The lattice parameter a, band gap and density given below for 9 crystals with the zinc-blende structure were obtained from TPSS calculations performed with VASP 6.6.1. The mean atomic mass requires no calculation, being determined by the composition of each crystal.

```
crystal  a (Å)  mean atomic mass (u)  band gap (eV)  density (g/cm³)
AlAs     5.708                 50.95           1.54             3.64
SiGe     5.591                 50.36           0.62             3.83
TaGe     5.831                126.79           0.00             8.50
InAs     6.164                 94.87           0.00             5.38
HgS      6.011                116.33           0.00             7.12
SiC      4.365                 20.05           1.31             3.20
BeO      3.819                 12.51           6.84             2.98
NiSb     5.660                 90.23           0.00             6.61
InP      5.951                 72.90           0.59             4.60
```

In most cases, a crystal whose density is higher has a band gap that is smaller. AlAs and SiC provide a counterexample. The density of AlAs is higher (3.64 g/cm³ against 3.20 g/cm³), but the band gap of AlAs is larger (1.54 eV against 1.31 eV).